The table lists the density of states near the Fermi level and Fermi velocity of 11 crystals that contain zinc, calculated with PBE in GPAW 26.7.0. All structures were relaxed with PBEsol before these calculations. The formula alone fixes the mean atomic mass, so it is not a calculated result.

```
crystal      structure  DOS within 0.2 eV of the Fermi level (states/eV per atom)  mean atomic mass (u)  mean Fermi velocity (×10⁵ m/s)
V2ZnAl          P4/mmm                                                       0.73                  48.6                           2.807
Hf3Zn             Pmm2                                                       0.86                 150.2                           2.171
ZnSnTeSe           R3m                                                       0.20                  97.7                           6.433
Zn2CrAu         P4/mmm                                                       0.45                  94.9                           4.204
ZnPbAsI           Pmm2                                                       0.32                 118.6                           3.926
ZnAlPd    half-Heusler                                                       0.41                  66.3                          10.318
Zn2AuRe         P4/mmm                                                       0.57                 128.5                           4.481
ZnHgSe2           R-3m                                                       0.39                 106.0                           4.936
Zn2TeSe          P-6m2                                                       0.22                  84.3                           5.476
Sc2ZnPb         P4/mmm                                                       0.63                  90.6                           3.121
ZnRuP2             R3m                                                       0.70                  57.1                           3.840
```

- The density of states near the Fermi level ranges from 0.20 states/eV per atom for ZnSnTeSe to 0.86 states/eV per atom for Hf3Zn.
- The density of states near the Fermi level and the Fermi velocity largely move in opposite directions.
- ZnAlPd breaks the pattern relative to ZnPbAsI. Its density of states near the Fermi level is higher (0.41 states/eV per atom against 0.32 states/eV per atom), and still its Fermi velocity is higher (10.318 ×10⁵ m/s against 3.926 ×10⁵ m/s).
- Of the crystals, 3 contain selenium. Their mean density of states near the Fermi level is 0.27 states/eV per atom, compared with 0.58 states/eV per atom for the rest.